The following table gives calculated band gap, lattice parameter b and density for 6 crystals of space group Pm that contain nitrogen. The calculations used optB88-vdW and were carried out in SIESTA 5.4.2. Unlike the other columns, the mean atomic mass needs no calculation, since the formula alone determines it.

\begin{tabular}{lrrrr}
\hline
crystal & band gap (eV) & b (Å) & density (g/cm³) & mean atomic mass (u) \\
\hline
Si2GeN4 & 3.40 & 3.0009 & 3.83 & 26.40 \\
Ge3Sn3N8 & 0.23 & 3.3061 & 5.42 & 49.01 \\
GeSn2N4 & 0.00 & 3.3671 & 5.60 & 52.30 \\
Si3Pb3N8 & 0.00 & 3.1857 & 6.83 & 58.42 \\
Zr2HfMoC2N2 & 0.00 & 3.1938 & 8.47 & 63.62 \\
Hf2GeN4 & 1.19 & 3.4156 & 7.44 & 69.38 \\
\hline
\end{tabular}

The highest density in the table belongs to Zr2HfMoC2N2, and the lowest density belongs to Si2GeN4. Sorting by density and by mean atomic mass gives broadly similar orders, since crystals with a higher density tend to have a higher mean atomic mass. Zr2HfMoC2N2 and Hf2GeN4 go against this tendency. The density of Zr2HfMoC2N2 (8.47 g/cm³) is higher than that of Hf2GeN4 (7.44 g/cm³), yet its mean atomic mass (63.62 u) is lower than the mean atomic mass of Hf2GeN4 (69.38 u). Hf2GeN4 has heavier atoms than Zr2HfMoC2N2, yet it is less dense. This follows from the volume per atom, 15.483 Å³ for Hf2GeN4 against 12.471 Å³ for Zr2HfMoC2N2, because density is mean atomic mass divided by volume per atom.